### Results for crystals of space group Immm: volume per atom, maximum zone-centre phonon frequency without LO shift and minimum optical phonon frequency

Listed below are the volume per atom, maximum zone-centre phonon frequency without LO shift and minimum optical phonon frequency of 15 crystals of space group Immm. The numbers come from calculations with MACE-MPA-0 as the method and MACE as the code.

| crystal | volume per atom (Å³) | max. phonon at Γ, no LO shift (cm⁻¹) | min. optical phonon at Γ (cm⁻¹) |
|---|---|---|---|
| Ge5SeS4 | 20.8 | 236.6 | -93.57 |
| Zr2MoN3 | 11.6 | 455.3 | -92.42 |
| ZrTiGe2Se8 | 24.7 | 188.7 | -83.28 |
| Ta2CrC3 | 10.4 | 598.1 | -73.32 |
| Sr2Hf2SiCl5 | 24.4 | 380.2 | -40.69 |
| HgPb2Te3 | 33.4 | 95.8 | -30.24 |
| BiSbTe3 | 33.4 | 130.4 | 10.05 |
| Ce2HfO6 | 12.7 | 567.8 | 63.18 |
| Sr3Cu2O5 | 14.4 | 475.6 | 79.92 |
| Ta2NbC3 | 11.3 | 627.4 | 102.35 |
| Ti2NbN3 | 10.0 | 521.7 | 109.44 |
| NiRh2 | 13.3 | 188.8 | 130.64 |
| Nb3WSi8 | 14.3 | 376.4 | 135.50 |
| Co2Rh | 12.3 | 212.3 | 145.29 |
| LiC | 11.7 | 1764.3 | 259.94 |

With a maximum zone-centre phonon frequency without LO shift of 188.7 cm⁻¹ for ZrTiGe2Se8 and 188.8 cm⁻¹ for NiRh2, the two crystals are almost alike in this respect, yet their volume per atom differs markedly, 24.7 Å³ compared with 13.3 Å³. As a rule, where the maximum zone-centre phonon frequency without LO shift is higher, the volume per atom is smaller. The maximum zone-centre phonon frequency without LO shift of Sr2Hf2SiCl5 is higher than that of NiRh2, 380.2 cm⁻¹ compared with 188.8 cm⁻¹, and still its volume per atom is larger: 24.4 Å³ for Sr2Hf2SiCl5, 13.3 Å³ for NiRh2. For the 3 crystals that contain carbon, the volume per atom averages 11.1 Å³. The others average 18.8 Å³. In the phonon table, negative frequencies stand for imaginary ones. An imaginary frequency means that the structure is not stable in this form.